Outward shift of the neighbours, defect formation energy, density of states near the Fermi level and maximum shift of a host atom computed for point defects in crystals that contain arsenic

Below are outward shift of the neighbours, defect formation energy, density of states near the Fermi level and maximum shift of a host atom of 8 point defects in crystals that contain arsenic. All values were calculated with PBEsol using Quantum ESPRESSO 7.5.

| crystal | crystal structure | defect | mean outward shift of neighbours (Å) | defect formation energy (eV) | DOS within 0.4 eV of the Fermi level (states/eV per atom) | max. shift of a host atom (Å) |
|---|---|---|---|---|---|---|
| Rh2As | antifluorite | As-on-Rh antisite, cell of 24 atoms | 0.13 | 1.5 | 0.335 | 0.126 |
| SnAs | rock salt | Sn-on-As antisite, cell of 32 atoms | 0.08 | 0.7 | 0.374 | 0.079 |
| BaPd2As2 | P4/mmm | Ba vacancy, cell of 29 atoms | −0.01 | 4.0 | 0.511 | 0.077 |
| BaRh2As2 | I4/mmm | As vacancy, cell of 24 atoms | −0.02 | 2.5 | 0.545 | 0.084 |
| Li2Fe2AsP | Cmm2 | Fe-on-Li antisite (next to 1 As, 4 Fe and 4 P), +1% biaxial strain in the (110) plane, cell of 24 atoms | −0.02 | 1.4 | 0.614 | 0.070 |
| TlPd5As | P4/mmm | Tl vacancy, cell of 27 atoms | −0.05 | 2.7 | 0.340 | 0.088 |
| Ga2AsN | P3m1 | As vacancy, cell of 35 atoms | −0.40 | 0.2 | 0.139 | 0.452 |
| CdSiAs2 | R3m | Si vacancy, cell of 27 atoms | −0.47 | −0.3 | 0.269 | 2.048 |

The Si vacancy in CdSiAs2 has the largest maximum shift of a host atom in the table, 2.048 Å, and the Fe-on-Li antisite in Li2Fe2AsP the smallest, 0.070 Å. The maximum shift of a host atom and the density of states near the Fermi level tend to move in opposite directions across the table. The trend breaks for the As vacancy in BaRh2As2 and the Sn-on-As antisite in SnAs. Although the maximum shift of a host atom of the As vacancy in BaRh2As2 is larger, at 0.084 Å against 0.079 Å, its density of states near the Fermi level of 0.545 states/eV per atom is higher than the 0.374 states/eV per atom of the Sn-on-As antisite in SnAs.

All defects are taken as neutral, and the energies refer to atoms exchanged with the pure elements.